**Minimum direct gaps for crystals that contain tin**

Calculated values of minimum direct gaps follow for 13 crystals that contain tin. Method: G0W0@PBE. Program: VASP. Geometries come from an earlier relaxation with PBEsol. Mean atomic mass is not a calculated result. It follows from the formula.

```
crystal       structure  minimum direct gap (eV)  mean atomic mass (u)
GeSnTe2              Cm                    0.378                   112
BaSn2PbS4          C2/m                    1.325                    89
HfNiSn     half-Heusler                    1.855                   119
HfSn3O8           P-4m2                    2.596                    55
Cs2BaSnI6          P4/m                    2.723                   128
BaSn2PbO6          Amm2                    3.090                    68
SiSnC2           P6_3mc                    3.176                    43
BaTi2SnO6          Imm2                    3.540                    45
Hf3SnO8           P-4m2                    4.058                    65
MgSnO3              R3c                    4.239                    38
Si2GeSnO8          Cmm2                    4.703                    31
SnSiO4            I-4m2                    4.805                    35
Sr2SnO4          I4/mmm                    4.970                    51
```

- Of the crystals listed, Sr2SnO4 has the largest minimum direct gap (4.970 eV). The smallest belongs to GeSnTe2 (0.378 eV).
- Crystals with a higher mean atomic mass mostly have a smaller minimum direct gap.
- One exception: Cs2BaSnI6 has a higher mean atomic mass than BaSn2PbS4, 128 u against 89 u, but a larger minimum direct gap, 2.723 eV against 1.325 eV.
- The 8 crystals that contain oxygen have a mean minimum direct gap of 4.000 eV. The others average 1.891 eV.